A table of bulk modulus and mean nearest-neighbour distance for crystals of space group I4/mmm

We begin with a table of 16 crystals of space group I4/mmm. It shows the bulk modulus and mean nearest-neighbour distance of each crystal, calculated in UPET with PET-OMat-S.

| crystal | bulk modulus (GPa) | mean nearest-neighbour distance (Å) |
|---|---|---|
| In3Sn | 38.17 | 3.382 |
| CoIr2Si6 | 162.94 | 2.399 |
| NiAgSn | 104.12 | 2.653 |
| La12AlGaAs2 | 41.79 | 3.444 |
| Mg4Cd2P2ICl5 | 47.58 | 2.606 |
| Ti2TaNbCo12 | 203.57 | 2.533 |
| MgHf4ZnI2N6 | 112.16 | 2.297 |
| LaMnBiAs | 60.23 | 2.894 |
| TaBe12 | 135.80 | 2.162 |
| Mn2FeCoNi10Pd2 | 179.77 | 2.491 |
| Co2Ni3Si10 | 147.75 | 2.315 |
| Cs5Cd2As3 | 17.67 | 3.420 |
| ThRu2Sn2 | 126.90 | 2.772 |
| TiZn2 | 96.40 | 2.734 |
| TiAl4Co6Mo | 183.46 | 2.484 |
| MoSi2 | 202.54 | 2.602 |

The table suggests an inverse connection between mean nearest-neighbour distance and bulk modulus. Crystals with a larger mean nearest-neighbour distance usually show a lower bulk modulus. The tendency does not hold for every pair. Compare Ti2TaNbCo12 and TaBe12: Ti2TaNbCo12 has the larger mean nearest-neighbour distance (2.533 Å against 2.162 Å), while its bulk modulus is higher (203.57 GPa against 135.80 GPa). MoSi2 and MgHf4ZnI2N6 likewise do not follow the pattern. Of the two, MoSi2 has the larger mean nearest-neighbour distance (2.602 Å, compared with 2.297 Å for MgHf4ZnI2N6). Its bulk modulus, however, is higher, with 202.54 GPa for MoSi2 and 112.16 GPa for MgHf4ZnI2N6. The 3 crystals that contain arsenic have a mean bulk modulus of 39.90 GPa, while the others have a mean of 133.94 GPa. Among these crystals, the bulk modulus is highest for Ti2TaNbCo12 and lowest for Cs5Cd2As3, with values of 203.57 GPa and 17.67 GPa respectively.